Mean nearest-neighbour distance and formation energy of crystals that contain aluminium: Calculated Values

This table covers 17 crystals that contain aluminium. Their mean nearest-neighbour distance and formation energy come from PBE calculations run in GPAW 26.7.0. No calculation enters the mean atomic mass, which the formula alone fixes.

```
crystal     structure  mean nearest-neighbour distance (Å)  mean atomic mass (u)  formation energy (eV/atom)
AlAgRuW         F-43m                                 2.72                104.94                        0.19
TaAl          WC type                                 2.87                103.97                       -0.19
AlGaIn2Sb4       Fmm2                                 2.73                101.67                       -0.14
AlPtMo6          Pm-3                                 2.54                 99.72                       -0.18
AlCu2Pt          R-3m                                 2.53                 87.29                       -0.44
AlGa2Sb2As         Cm                                 2.58                 80.81                       -0.21
AlGa4SbAs4         Cm                                 2.51                 72.73                       -0.32
Al3NiPtRu        P4mm                                 2.57                 72.63                       -0.77
Al3W           I4/mmm                                 2.72                 66.20                       -0.10
BaSrAl4Ga4       C2/m                                 2.80                 61.18                       -0.36
Al2NiAg         P-6m2                                 2.55                 55.13                       -0.27
AlCu3            Pmmn                                 2.60                 54.41                       -0.19
AlIn3N4         P-43m                                 2.03                 53.43                       -0.21
AlCo2Cu         P-6m2                                 2.50                 52.10                        0.00
Al3FeCo4       P4/mmm                                 2.46                 46.57                       -0.44
YAlO3             R32                                 2.03                 32.78                       -3.08
AlGaO3            R-3                                 1.91                 28.94                       -2.37
```

At 2.87 Å, the mean nearest-neighbour distance of TaAl is the largest in the set, and at 1.91 Å, that of AlGaO3 is the smallest. Where the mean nearest-neighbour distance is larger, the mean atomic mass is usually higher too. Compare BaSrAl4Ga4 with AlPtMo6: the mean nearest-neighbour distance is 2.80 Å against 2.54 Å, while the mean atomic mass is 61.18 u against 99.72 u, so BaSrAl4Ga4 has the lower mean atomic mass despite the larger mean nearest-neighbour distance. The mean nearest-neighbour distance barely differs between AlCu2Pt (2.53 Å) and AlCo2Cu (2.50 Å), while the mean atomic mass does: 87.29 u against 52.10 u.